Calculated lattice parameter a, formation energy, minimum optical phonon frequency and maximum zone-centre phonon frequency without LO shift of crystals with the Heusler structure that contain ruthenium

The table lists the lattice parameter a, formation energy, minimum optical phonon frequency and maximum zone-centre phonon frequency without LO shift of 10 crystals with the Heusler structure that contain ruthenium, all calculated with MACE-MPA-0 in MACE.

| crystal | a (Å) | formation energy (eV/atom) | min. optical phonon at Γ (cm⁻¹) | max. phonon at Γ, no LO shift (cm⁻¹) |
|---|---|---|---|---|
| TaRuGe2 | 6.291 | 0.078 | 47.27 | 163.68 |
| AlRuMo2 | 6.229 | 0.164 | -48.69 | 306.45 |
| TiAl2Ru | 6.178 | -0.468 | 112.63 | 330.82 |
| Zn2RhRu | 6.057 | -0.104 | 111.32 | 193.87 |
| Co2RuSi | 5.757 | -0.005 | 86.94 | 219.95 |
| Al2CoRu | 5.866 | -0.650 | 219.59 | 334.58 |
| NbAlRu2 | 6.195 | -0.634 | 204.00 | 316.61 |
| FeRu2Si | 5.918 | -0.355 | 203.39 | 293.19 |
| Ni2RuSi | 5.749 | -0.022 | 143.45 | 213.49 |
| AlCo2Ru | 5.850 | -0.110 | 131.64 | 279.56 |

In most cases, a higher formation energy went with a lower minimum optical phonon frequency. One counterexample was Ni2RuSi, whose formation energy of -0.022 eV/atom was higher than that of TiAl2Ru, at -0.468 eV/atom. Its minimum optical phonon frequency, 143.45 cm⁻¹, was nevertheless higher than the 112.63 cm⁻¹ found for TiAl2Ru. The 5 crystals that contain aluminium had a mean formation energy of -0.340 eV/atom, the others one of -0.082 eV/atom.

In the table of phonon frequencies, a negative value was used to record an imaginary frequency, which showed that the structure in this form was not stable.